We consider here 10 phosphorus-doped crystals, whose gap between filled and empty levels and maximum atomic spin moment were computed with r2SCAN+rVV10 in the unnamed code and are listed in the table that follows. Structural relaxation had been carried out in advance with r2SCAN.

| crystal | crystal structure | defect | gap between filled and empty levels (eV) | max. spin moment of an atom (μB) |
|---|---|---|---|---|
| BiFeO3 | R3c | P-doped, cell of 30 atoms | 0.000 | 3.7 |
| Ag3SeNO3 | R3c | P-doped, cell of 32 atoms | 0.000 | 0.2 |
| Zn3CdO4 | P3m1 | P-doped, cell of 48 atoms | 0.000 | 0.3 |
| CsFeS2 | Immm | P-doped, cell of 32 atoms | 0.085 | 3.3 |
| PbTiO3 | P4mm | P-doped, cell of 40 atoms | 0.090 | 0.1 |
| ZnCr2O4 | I4_1/amd | P-doped, cell of 28 atoms | 0.528 | 2.4 |
| Mg2CdSe3 | Cc | P-doped, cell of 36 atoms | 0.546 | 0.5 |
| CsCrS2 | R-3m | P-doped, cell of 28 atoms | 0.709 | 2.9 |
| Ba2I2O | Ibam | P-doped, cell of 50 atoms | 0.913 | 0.5 |
| Y2TaNbO8 | C2 | P-doped, cell of 24 atoms | 0.929 | 0.4 |

Within this table, the maximum atomic spin moment and the gap between filled and empty levels show no clear relation to one another.